Volume per atom and density of states near the Fermi level for a set of crystals that contain niobium

For this part of the work we calculated the volume per atom and density of states near the Fermi level of 12 crystals that contain niobium, using LDA as implemented in the unnamed code, and the results are collected in the table below.

```
crystal,structure,volume per atom (Å³),DOS within 0.2 eV of the Fermi level (states/eV per atom)
NbMnGe,P-62m,13.7,0.76
NbSe,NiAs type,17.0,0.72
Hf3Nb3C4,P3m1,13.6,0.57
LaNbAlPbO6,F-43m,11.6,0.50
NbSiC2,P6_3mc,11.9,0.41
Ta2Nb4C3,Cm,13.5,0.38
NbSbSe4,Cmmm,25.6,0.37
BaTaNb2O6,Amm2,12.6,0.33
TaNb2C3,Immm,10.8,0.32
Nb2CN,R-3m,10.7,0.32
TaNbN2,Imm2,10.5,0.08
Li2NbBiO6,P4/m,11.7,0.02
```

Looking across the table, the density of states near the Fermi level and the volume per atom mostly move together, so that a higher density of states near the Fermi level usually comes with a larger volume per atom. The comparison between Hf3Nb3C4 and NbSbSe4 runs the other way. Although the density of states near the Fermi level of Hf3Nb3C4 is higher, at 0.57 states/eV per atom against 0.37 states/eV per atom, its volume per atom is smaller, at 13.6 Å³ against 25.6 Å³. The density of states near the Fermi level ranges from 0.02 states/eV per atom for Li2NbBiO6 up to 0.76 states/eV per atom for NbMnGe.